The following mean nearest-neighbour distance, formation energy and electron mean free path at 300 K of 11 crystals that contain carbon were calculated with the unnamed plane-wave code at the r2SCAN level.

| crystal | structure | mean nearest-neighbour distance (Å) | formation energy (eV/atom) | electron mean free path at 300 K (nm) |
|---|---|---|---|---|
| HfTaCN | R3m | 2.228 | -1.2650 | 3.9 |
| TiC | rock salt | 2.164 | -1.0440 | 23.3 |
| Ta2NbCN2 | Pm | 2.089 | -1.0279 | 8.3 |
| TaNbCN | R3m | 2.187 | -0.9556 | 3.2 |
| Nb2VCN2 | P-6m2 | 2.163 | -0.9220 | 8.3 |
| Ta2VCN2 | Pm | 2.059 | -0.9051 | 6.5 |
| Ti3C2 | P-3m1 | 2.098 | -0.9033 | 4.9 |
| Ti4AlInC2 | P-6m2 | 2.321 | -0.8259 | 16.8 |
| ZrHf3Al2C2 | P3m1 | 2.451 | -0.7926 | 10.5 |
| HfMoPC | P3m1 | 2.320 | -0.5325 | 2.6 |
| HfTaC2 | P-3m1 | 2.298 | -0.5160 | 4.0 |

- Among these crystals, the longest electron mean free path at 300 K belongs to TiC and the shortest electron mean free path at 300 K to HfMoPC.
- Sorting by formation energy does not bring the electron mean free paths at 300 K into any clear order.
- With formation energies of -1.0440 eV/atom and -1.0279 eV/atom, TiC and Ta2NbCN2 are almost alike in formation energy, yet their electron mean free paths at 300 K differ clearly: 23.3 nm against 8.3 nm.
- For the 3 crystals that contain titanium, the mean electron mean free path at 300 K comes to 15.0 nm, while the other crystals give 5.9 nm.